**Comparing crystals that contain phosphorus by formation energy, band gap and bulk modulus**

Here are 9 crystals that contain phosphorus with their formation energy, band gap and bulk modulus. Every value comes from a PBE calculation run in the unnamed code.

<table>
<tr><th>crystal</th><th>formation energy (eV/atom)</th><th>band gap (eV)</th><th>bulk modulus (GPa)</th></tr>
<tr><td>Cs4PBr (R-3m)</td><td>-0.73</td><td>0.00</td><td>7.50</td></tr>
<tr><td>In2SbP (Cm)</td><td>-0.15</td><td>0.00</td><td>45.98</td></tr>
<tr><td>NiSnPF (P4/mmm)</td><td>-0.47</td><td>0.00</td><td>63.33</td></tr>
<tr><td>Al3As2P (I-4m2)</td><td>-0.53</td><td>1.50</td><td>72.17</td></tr>
<tr><td>Zr2AsP3S12 (Pm)</td><td>-0.63</td><td>1.28</td><td>18.94</td></tr>
<tr><td>Hf2Ge2PI (P4mm)</td><td>-0.53</td><td>0.00</td><td>56.67</td></tr>
<tr><td>Ga7Sb3P4 (R3)</td><td>-0.27</td><td>0.60</td><td>60.37</td></tr>
<tr><td>Al2Ga3AsP4 (R3m)</td><td>-0.49</td><td>1.33</td><td>75.96</td></tr>
<tr><td>Al7InAs2P6 (C2)</td><td>-0.54</td><td>1.59</td><td>75.58</td></tr>
</table>

- Of all the crystals here, Al2Ga3AsP4 has the highest bulk modulus (75.96 GPa) and Cs4PBr the lowest (7.50 GPa).
- The bulk modulus generally follows the band gap. Crystals with a larger band gap mostly show a higher bulk modulus, even if not all of them do.
- Compare Zr2AsP3S12 with NiSnPF. Zr2AsP3S12 has a larger band gap, 1.28 eV against 0.00 eV, and still its bulk modulus, at 18.94 GPa, is lower than that of NiSnPF, at 63.33 GPa.
- The 3 crystals that contain aluminium have a mean bulk modulus of 74.57 GPa, compared with 42.13 GPa for the rest.

Measured band gaps are usually larger than those calculated with PBE.